Calculated Fermi velocity and maximum atomic spin moment of crystals of space group P-3m1

For 10 crystals of space group P-3m1, the Fermi velocity and maximum atomic spin moment were calculated with PBEsol in FLEUR. The values are collected in the following table. The mean atomic mass requires no calculation, since it is determined by the formula alone.

```
crystal  mean Fermi velocity (×10⁵ m/s)  max. spin moment of an atom (μB)  mean atomic mass (u)
CrNiSe2                             3.3                             2.647                  67.2
MnZnSe2                             3.2                             4.182                  69.6
CrAuTe2                             5.2                             3.110                 126.0
CoNi2                               3.1                             1.727                  58.8
TiCrSe2                             2.8                             2.961                  64.5
Co2Pd                               3.8                             1.812                  74.8
CrCuTe2                             4.2                             3.071                  92.7
Ni2Pd                               2.6                             0.772                  74.6
CrAgTe2                             4.2                             3.136                 103.8
MnZnTe2                             4.2                             3.974                  93.9
```

Among these crystals, CrAuTe2 has the highest Fermi velocity, at 5.2 ×10⁵ m/s, and Ni2Pd the lowest, at 2.6 ×10⁵ m/s. The mean atomic mass and the Fermi velocity tend to rise together: where the mean atomic mass is higher, the Fermi velocity is mostly higher too. Ni2Pd and CrNiSe2 run against this tendency. Ni2Pd has the higher mean atomic mass of the two (74.6 u and 67.2 u), while its Fermi velocity is lower (2.6 ×10⁵ m/s and 3.3 ×10⁵ m/s). Of the crystals in the table, 4 contain tellurium. Their mean Fermi velocity is 4.5 ×10⁵ m/s, against 3.1 ×10⁵ m/s for the others.